Each row of the table corresponds to one of 14 crystals that contain gallium and gives its effective hole mass and effective electron mass. The values were calculated with r2SCAN+D3(BJ) using GPAW. The crystal structures used here had already been relaxed with PBE before these calculations were run.

| crystal | hole mass (mₑ) | electron mass (mₑ) |
|---|---|---|
| GaAlN2 (P3m1) | 0.63 | 0.248 |
| AlGaInAs3 (Cm) | 0.15 | 0.059 |
| GaP (wurtzite) | 0.27 | 0.187 |
| GaAlSb2 (P3m1) | 0.12 | 0.066 |
| GaAlAs2 (P3m1) | 0.19 | 0.084 |
| AlGa5As6 (C222) | 0.12 | 0.050 |
| Ga6As5P (Cm) | 0.12 | 0.051 |
| GaInP2 (P3m1) | 0.24 | 0.193 |
| GaBP2 (R3m) | 0.26 | 0.314 |
| Ga3As2P (P3m1) | 0.14 | 0.068 |
| Al4GaInSb6 (P3m1) | 0.17 | 0.069 |
| GaAlP2 (P3m1) | 0.33 | 0.358 |
| Ga2AsP (P3m1) | 0.19 | 0.176 |
| GaP3O9 (Cc) | 3.72 | 0.556 |

- A larger effective electron mass mostly goes together with a larger effective hole mass in this set, with some exceptions.
- Set against AlGaInAs3, GaAlSb2 breaks the pattern: with 0.066 mₑ its effective electron mass is larger than the 0.059 mₑ of AlGaInAs3, but with 0.12 mₑ its effective hole mass is smaller than the 0.15 mₑ of AlGaInAs3.
- The effective hole mass decreases throughout the series GaAlN2 0.63 mₑ, GaAlP2 0.33 mₑ, GaAlAs2 0.19 mₑ, GaAlSb2 0.12 mₑ, in which only one element changes, going down its group.